## Computed minimum direct gaps of crystals that contain arsenic

This page collects the minimum direct gaps of 10 crystals that contain arsenic, as calculated with SCAN in GPAW. Before these calculations, all structures had been relaxed using PBEsol. The mean atomic mass is not a calculated result. It follows directly from the chemical formula.

| crystal | mean atomic mass (u) | minimum direct gap (eV) |
|---|---|---|
| AlGa5As6 (Cm) | 68.8 | 0.9 |
| Al2SbAs (R3m) | 62.7 | 0.8 |
| AlInSbAs (Pmm2) | 84.6 | 0.4 |
| Al2SbAs (P3m1) | 62.7 | 0.7 |
| Al2InAs3 (I-4m2) | 65.6 | 1.5 |
| NaSnAs (P6_3mc) | 72.2 | 0.8 |
| Ga2InAs2P (P3m1) | 72.5 | 0.4 |
| In2AsP (P-4m2) | 83.9 | 0.5 |
| Al2GaAs3 (P3m1) | 58.1 | 1.4 |
| Al3As2P (Cc) | 43.6 | 2.0 |

There is a general tendency here: where the minimum direct gap is larger, the mean atomic mass is usually lower. Comparing AlGa5As6 and Al2SbAs (P3m1) shows an exception. The minimum direct gap is larger for AlGa5As6 (0.9 eV) than for Al2SbAs (P3m1) (0.7 eV). The mean atomic mass, however, is higher for AlGa5As6 (68.8 u) than for Al2SbAs (P3m1) (62.7 u). Taking only the 7 crystals that contain aluminium, the mean minimum direct gap is 1.1 eV. For the others it is 0.6 eV.